# Films with (010) faces that contain oxygen compared by mean nearest-neighbour distance and surface energy

I calculated the mean nearest-neighbour distance and surface energy for 16 films with (010) faces that contain oxygen with CHGNet 0.3.0, using the chgnet package, and put the results in the table below.

```
crystal         crystal structure    film  mean nearest-neighbour distance (Å)  surface energy (J/m²)
CsO(010)                     Immm   6.4 Å                                 2.18                  0.024
NbAlO4(010)                  Cmmm   6.5 Å                                 1.90                  0.293
Li2PdO2(010)                 Immm   3.8 Å                                 1.96                  0.416
ZrTiO4(010)                P2_1/m   7.7 Å                                 1.87                  0.441
TaVO5(010)                 P2_1/m   9.3 Å                                 1.80                  0.442
Nb2O5(010)                   Pmmn   6.4 Å                                 1.89                  0.450
RuWO5(010)                   Amm2   9.8 Å                                 1.90                  0.474
Ta2O5(010)                   Cmmm  13.0 Å                                 1.94                  0.488
TiO2(010)                    Pbca   4.6 Å                                 1.83                  0.563
LaTaO4(010)                Cmc2_1  14.7 Å                                 2.03                  0.613
Sr2PdO3(010)                 Immm   6.0 Å                                 2.20                  0.701
La2NiSnO6(010)             P2_1/c   8.7 Å                                 2.11                  0.787
LaBO3(010)                 P2_1/m   7.7 Å                                 1.57                  0.799
SnSiO4(010)                  Cmmm   6.4 Å                                 1.85                  0.863
MgZnO2(010)                Pmc2_1   5.6 Å                                 1.91                  1.080
MgZn2CdO4(010)               Amm2   3.9 Å                                 1.97                  1.908
```

There's no clear trend linking the surface energy to the mean nearest-neighbour distance among these crystals. Li2PdO2(010) and MgZn2CdO4(010) have nearly the same mean nearest-neighbour distance (1.96 Å and 1.97 Å), but clearly different values of surface energy: 0.416 J/m² and 1.908 J/m².